**Crystals that contain indium: band gaps**

Take 7 crystals that contain indium. Their band gaps were worked out with LDA in GPAW, and that is what the table shows. All crystal structures had been relaxed with r2SCAN before these calculations were run. We didn't calculate the mean atomic mass. You can read it off the chemical formula.

```
crystal      structure  mean atomic mass (u)  band gap (eV)
Sc3AlIn3N7          Cm                    43           1.22
ScIn3N4          P-43m                    56           1.11
AlIn4AsP4           Cm                    69           0.54
AlInAs2          P-4m2                    73           0.48
Al2In4As3N3       P3m1                    65           0.00
AlInSbAs          P3m1                    85           0.00
GaIn2Sb2P        I-4m2                    96           0.00
```

On the whole, the larger the band gap, the lower the mean atomic mass, as a rule rather than without fail. Compare AlInAs2 with Al2In4As3N3. The band gap is larger for AlInAs2 (0.48 eV against 0.00 eV), but the mean atomic mass of AlInAs2 is higher (73 u against 65 u). The 3 crystals that contain nitrogen have a mean band gap of 0.78 eV, while the others average 0.26 eV.